We start from 11 crystals that contain zinc. For each of them the table gives the volume per atom, bulk modulus and Young's modulus, calculated at the PET-OMAD-S level with UPET 0.3.1.

```
crystal             volume per atom (Å³)  bulk modulus (GPa)  Young's modulus (GPa)
Zn3Pt4Si3 (P2/m)                    15.4               157.1                  135.9
Sr3CaZn2W2O12 (P1)                  12.2               143.2                  151.7
Zn2Al5Cu3 (Cm)                      14.5                95.1                   87.8
Zn2Cd2HgSe3S2 (Cm)                  24.3                58.9                   55.0
Zn6Te3SeS2 (P-4m2)                  23.9                58.0                   70.1
ZnCd2Se3 (P3m1)                     26.2                53.7                   49.0
Zn3Cd3Te5S (Cm)                     29.3                46.3                   47.4
ZnCd4Te5 (R3m)                      33.0                41.0                   40.6
ZnGa2Se4 (I-4)                      23.5                40.7                   66.2
ZnAl4CdSe8 (C2)                     24.4                38.2                   55.9
La6MgZn (P4/mmm)                    30.1                34.1                   32.1
```

- In most cases, the crystal with the larger volume per atom has the lower Young's modulus.
- A counterexample is found in Zn3Pt4Si3 and Zn2Al5Cu3: 15.4 Å³ against 14.5 Å³ in volume per atom, so Zn3Pt4Si3 has the larger volume per atom, but 135.9 GPa against 87.8 GPa in Young's modulus, so its Young's modulus is higher.
- If we take only the 5 crystals that contain cadmium, we find a mean Young's modulus of 49.6 GPa, compared with 90.6 GPa for all others.